Calculations with TPSS, carried out in VASP 6.6.1, yielded the lattice parameter b, mean nearest-neighbour distance and density of the 12 crystals of space group Cm that contain phosphorus shown in the table. The mean atomic mass follows from the composition and is therefore not a calculated result.

| crystal | b (Å) | mean nearest-neighbour distance (Å) | mean atomic mass (u) | density (g/cm³) |
|---|---|---|---|---|
| In5As4P | 4.3308 | 2.6342 | 90.5 | 5.24 |
| GaIn5As4P2 | 4.2468 | 2.5661 | 83.8 | 5.11 |
| AlIn5As4P2 | 4.2406 | 2.5608 | 80.2 | 4.92 |
| AlIn2As2P | 4.1917 | 2.4764 | 72.9 | 4.65 |
| Ga2In4As3P3 | 4.1746 | 2.5016 | 76.4 | 4.92 |
| AlGaIn4As3P3 | 4.1698 | 2.4973 | 72.8 | 4.71 |
| Al2In4As3P3 | 4.1675 | 2.4952 | 69.2 | 4.49 |
| Ga5As4P | 4.0101 | 2.4348 | 67.9 | 4.96 |
| Al5As4P | 4.0066 | 2.4350 | 46.6 | 3.41 |
| In3AsPN | 3.9951 | 2.3634 | 77.4 | 5.51 |
| Ta2Nb4AsP5 | 3.3488 | 2.5393 | 80.3 | 8.28 |
| B3AsPN | 3.1075 | 1.7620 | 25.4 | 4.01 |

As a rule, crystals whose mean nearest-neighbour distance is larger also have a larger lattice parameter b. An exception is formed by Ta2Nb4AsP5 and AlIn2As2P: Ta2Nb4AsP5 has the larger mean nearest-neighbour distance (2.5393 Å against 2.4764 Å), yet its lattice parameter b is smaller (3.3488 Å against 4.1917 Å). Nearly equal mean nearest-neighbour distance (2.5661 Å for GaIn5As4P2, 2.5393 Å for Ta2Nb4AsP5) does not imply similar lattice parameter b here, as the values of 4.2468 Å and 3.3488 Å show. Crystals that contain indium, 8 in number, average 4.1896 Å in lattice parameter b, while the remaining crystals average 3.6183 Å. Among the crystals listed, In5As4P has the largest lattice parameter b, at 4.3308 Å, and B3AsPN the smallest, at 3.1075 Å.